## Formation energy, mean nearest-neighbour distance and density of crystals that contain zirconium

For 16 crystals that contain zirconium, the formation energy, mean nearest-neighbour distance and density were obtained from MACE-MPA-0 calculations in MACE and are collected in the following table. The mean atomic mass was obtained from the formula and not from the calculations.

\begin{tabular}{lrrrrr}
\hline
crystal & structure & mean atomic mass (u) & formation energy (eV/atom) & mean nearest-neighbour distance (Å) & density (g/cm³) \\
\hline
ZrSiGeSnO8 & P1 & 37 & -2.3510 & 1.7446 & 3.0 \\
ZrGeO4 & C2/m & 38 & -2.5933 & 1.8591 & 4.7 \\
ZrGe3O8 & Pmmm & 36 & -2.1290 & 1.9271 & 5.7 \\
ZrNb3O8 & Pmm2 & 41 & -2.6743 & 1.9705 & 3.7 \\
ZrTiTa2O8 & Pmm2 & 52 & -2.9435 & 2.0125 & 8.0 \\
ZrNbCrN3 & I4mm & 46 & -1.0043 & 2.1141 & 7.0 \\
Zr2HfPb3O9 & Pm & 75 & -2.6350 & 2.1188 & 8.3 \\
ZrTi2VC2N2 & P2/m & 36 & -1.1916 & 2.1364 & 5.8 \\
Ca2ZrTiO6 & P4/mmm & 32 & -3.2033 & 2.1438 & 4.0 \\
ZrHfNb2O8 & P2/m & 49 & -2.9885 & 2.1857 & 7.4 \\
ZrNb5CN5 & P4mm & 53 & -1.0244 & 2.1958 & 7.8 \\
BaZrHfPbO6 & I-4 & 71 & -3.0528 & 2.2338 & 8.0 \\
Ba2CeZrO6 & P4/mmm & 60 & -3.3166 & 2.3315 & 6.0 \\
BaZrAl4Au4 & P4mm & 112 & -0.5126 & 2.6950 & 9.0 \\
ZrAgGe & I4/mmm & 91 & -0.4712 & 2.7706 & 8.0 \\
LiZr2Hf & Pmm2 & 92 & 0.2139 & 3.0733 & 7.1 \\
\hline
\end{tabular}

The largest mean nearest-neighbour distance in the table is found for LiZr2Hf (3.0733 Å), and the smallest for ZrSiGeSnO8 (1.7446 Å). A tendency for the mean nearest-neighbour distance to be larger in crystals whose mean atomic mass is higher can be seen in the table. This tendency does not hold for ZrNb3O8 and Ca2ZrTiO6. Although ZrNb3O8 has the higher mean atomic mass of the two (41 u against 32 u), its mean nearest-neighbour distance, 1.9705 Å, is smaller than that of Ca2ZrTiO6, 2.1438 Å. Another deviation is observed for ZrTiTa2O8, whose mean atomic mass is higher than that of ZrTi2VC2N2 (52 u versus 36 u). Nevertheless, the mean nearest-neighbour distance obtained for ZrTiTa2O8, 2.0125 Å, is smaller than the 2.1364 Å found for ZrTi2VC2N2.